# Calculated degree of spin polarisation near the Fermi level, density of states near the Fermi level and maximum atomic spin moment for crystals of space group P4/mmm that contain nickel

The table lists the degree of spin polarisation near the Fermi level, density of states near the Fermi level and maximum atomic spin moment of 12 crystals of space group P4/mmm that contain nickel, calculated with PBEsol in FLEUR. Geometries were taken from a prior relaxation with PBE. Mean atomic masses were determined from the formulas and are not computed results.

| crystal | mean atomic mass (u) | degree of spin polarisation (%) | DOS within 0.2 eV of the Fermi level (states/eV per atom) | max. spin moment of an atom (μB) |
|---|---|---|---|---|
| MnNi6Pt | 75.27 | 45.4 | 1.51 | 3.23 |
| CoNi6Pt | 75.77 | 73.3 | 1.49 | 1.86 |
| Fe2Co3Ni5 | 58.20 | 77.8 | 1.37 | 2.79 |
| Fe2Ni5Pt3 | 99.04 | 26.8 | 1.15 | 2.85 |
| Co3NiCu4 | 61.21 | 64.9 | 1.12 | 1.72 |
| Fe3Co2Ni | 57.35 | 70.6 | 1.07 | 2.81 |
| Mn3Fe2Ni5 | 57.00 | 62.7 | 0.95 | 3.51 |
| MnFe2Co2Ni | 57.20 | 54.8 | 0.95 | 3.15 |
| Fe6NiPt | 73.61 | 62.1 | 0.91 | 2.82 |
| Zn2Fe3Ni5 | 59.18 | 36.9 | 0.61 | 2.69 |
| BeFeNi2 | 45.56 | 23.0 | 0.53 | 2.61 |
| MnAl2Ni | 41.90 | 22.4 | 0.47 | 2.18 |

Crystals with a higher density of states near the Fermi level tend to have a higher mean atomic mass. The tendency does not hold for Fe2Co3Ni5 relative to Fe6NiPt: with 1.37 states/eV per atom against 0.91 states/eV per atom, Fe2Co3Ni5 has the higher density of states near the Fermi level, but its mean atomic mass of 58.20 u is lower than that of Fe6NiPt, 73.61 u. The 4 crystals that contain platinum have a mean density of states near the Fermi level of 1.26 states/eV per atom, the others one of 0.88 states/eV per atom.